Below are 10 crystals of two elements with their volume per atom and density. The values come from PBEsol0 calculations run in VASP 6.6.1. The mean atomic mass is taken from the formula of each crystal. It is not a result of the calculations.

| crystal | structure | volume per atom (Å³) | density (g/cm³) | mean atomic mass (u) |
|---|---|---|---|---|
| SiC | zinc blende | 10.2 | 3.3 | 20 |
| BeTe | zinc blende | 22.0 | 5.2 | 68 |
| CdSe | zinc blende | 28.0 | 5.7 | 96 |
| GaSb | zinc blende | 27.8 | 5.7 | 96 |
| InTe | rock salt | 28.4 | 7.1 | 121 |
| MoP | WC type | 13.8 | 7.6 | 63 |
| PbS | rock salt | 25.7 | 7.7 | 120 |
| CdO | rock salt | 12.7 | 8.4 | 64 |
| HgS | WC type | 18.8 | 10.3 | 116 |
| HfC | rock salt | 12.1 | 13.0 | 95 |

The mean atomic mass mostly follows the volume per atom. A larger volume per atom usually comes with a higher mean atomic mass. Not every crystal fits. CdSe has the larger volume per atom (28.0 Å³, against 25.7 Å³ for PbS) but the lower mean atomic mass (96 u, against 120 u). Among these crystals, InTe has the largest volume per atom (28.4 Å³) and SiC the smallest volume per atom (10.2 Å³).